**Calculated Fermi velocity and volume per atom for crystals of space group R3m**

The table lists the Fermi velocity and volume per atom of 9 crystals of space group R3m, calculated with LDA in SIESTA 5.4.2. The mean atomic mass is taken from the formula, so it is not an output of the calculations.

<table>
<tr><th>crystal</th><th>mean atomic mass (u)</th><th>mean Fermi velocity (×10⁵ m/s)</th><th>volume per atom (Å³)</th></tr>
<tr><td>VGaGe2</td><td>66.48</td><td>4.49</td><td>16.126</td></tr>
<tr><td>Si2GeC</td><td>35.20</td><td>8.10</td><td>14.653</td></tr>
<tr><td>GaAuO2</td><td>74.67</td><td>1.35</td><td>12.850</td></tr>
<tr><td>NbVBC</td><td>41.67</td><td>3.78</td><td>10.192</td></tr>
<tr><td>InBBi2</td><td>135.90</td><td>6.95</td><td>26.318</td></tr>
<tr><td>VGaSi2</td><td>44.21</td><td>4.67</td><td>14.108</td></tr>
<tr><td>InAgAu</td><td>139.89</td><td>10.44</td><td>18.148</td></tr>
<tr><td>GeSnSb2</td><td>108.72</td><td>7.60</td><td>31.344</td></tr>
<tr><td>TaMoN</td><td>96.97</td><td>4.20</td><td>12.273</td></tr>
</table>

InAgAu has the highest Fermi velocity in the table, 10.44 ×10⁵ m/s, and GaAuO2 has the lowest, 1.35 ×10⁵ m/s. The Fermi velocity and the volume per atom tend to rise together: a higher Fermi velocity usually goes with a larger volume per atom. The tendency does not hold for Si2GeC and InBBi2. Although the Fermi velocity of Si2GeC is higher (8.10 ×10⁵ m/s against 6.95 ×10⁵ m/s), its volume per atom is smaller (14.653 Å³ against 26.318 Å³). The tendency also fails for InAgAu and GeSnSb2. Although InAgAu has the higher Fermi velocity, 10.44 ×10⁵ m/s against 7.60 ×10⁵ m/s for GeSnSb2, its volume per atom of 18.148 Å³ is smaller than that of GeSnSb2, which is 31.344 Å³.